Calculated density and mean nearest-neighbour distance for 17 crystals that contain boron are tabulated here. Method: PET-OMat-S, program: UPET 0.3.1. The mean atomic mass is not a calculated result. It follows from the formula. Caveat: the calculations say nothing on whether all these crystals can be made, and some are paper crystals only.

```
crystal,structure,mean atomic mass (u),density (g/cm³),mean nearest-neighbour distance (Å)
AlInBSb3,Cc,86,5.192,2.47
AlIn2BSb2As2,Cmm2,83,5.169,2.40
NbB,rock salt,52,6.966,2.31
Hf5NbB4,P4/m,103,11.924,2.28
FeCoPt2B2,Fmm2,88,13.301,2.26
TaNb2B2,P4/mbm,78,10.057,2.24
MnCoB,Fmmm,42,7.802,2.13
CoPtB,Ima2,88,13.645,2.09
Mn4BC,P4/mcc,40,7.712,2.09
GaB3P4,P-43m,28,3.388,2.06
Mo5B6,Cmmm,50,8.271,2.05
W3MoB8,P3m1,61,11.010,1.94
ReB2,R-3m,69,12.619,1.91
Sc3Al3GaBN8,Pm,26,3.617,1.86
InB3P2N2,P3m1,30,4.337,1.84
Al4GaBN6,P3m1,23,3.741,1.82
AlInBN3,P3m1,32,4.998,1.77
```

Of all entries, CoPtB has the highest density at 13.645 g/cm³, while GaB3P4 has the lowest at 3.388 g/cm³. The density and the mean atomic mass tend to rise together, with some exceptions.

Not every pair follows this. For Mo5B6 the density is 8.271 g/cm³, for AlIn2BSb2As2 it is 5.169 g/cm³, yet the mean atomic mass of Mo5B6, at 50 u, is lower than the 83 u of AlIn2BSb2As2. AlIn2BSb2As2 is less dense than Mo5B6 despite heavier atoms. The cause is the volume per atom, 26.5 Å³ for AlIn2BSb2As2 and 9.9 Å³ for Mo5B6, as density depends only on mass and volume per atom. Averaged over the 3 crystals that contain gallium, the density is 3.582 g/cm³, against 8.786 g/cm³ for the remaining ones.